For 7 crystals that contain tellurium we calculated the effective electron mass and band gap with r2SCAN in VASP 6.6.1, and the table collects the results. The crystal structures were relaxed beforehand with LDA, and these calculations start from those structures. The column with the mean atomic mass needs no calculation at all. You can read it off the formula.

| crystal | structure | mean atomic mass (u) | electron mass (mₑ) | band gap (eV) |
|---|---|---|---|---|
| SiTe2O6 | P2_1/c | 42.14 | 0.91 | 4.0 |
| Na2TeH2O | Pm | 31.93 | 0.31 | 1.5 |
| WTeO6 | P4mm | 50.93 | 0.28 | 1.1 |
| Mg5CdTe6 | C2 | 83.29 | 0.38 | 0.8 |
| MoTeO6 | P4/mmm | 39.94 | 0.24 | 0.8 |
| Zn2Cd2Te3Se | R3m | 102.17 | 0.13 | 0.8 |
| Zn2Cd2TeSe3 | R3m | 90.01 | 0.10 | 0.4 |

Roughly speaking, the crystals that have the larger effective electron mass are also the ones with the larger band gap, though there are exceptions. Not every pair fits. For Mg5CdTe6 the effective electron mass is 0.38 mₑ and for WTeO6 it is 0.28 mₑ, so Mg5CdTe6 is ahead there. Its band gap, however, is smaller: 0.8 eV for Mg5CdTe6, 1.1 eV for WTeO6. The effective electron mass is largest for SiTe2O6 (0.91 mₑ) and smallest for Zn2Cd2TeSe3 (0.10 mₑ).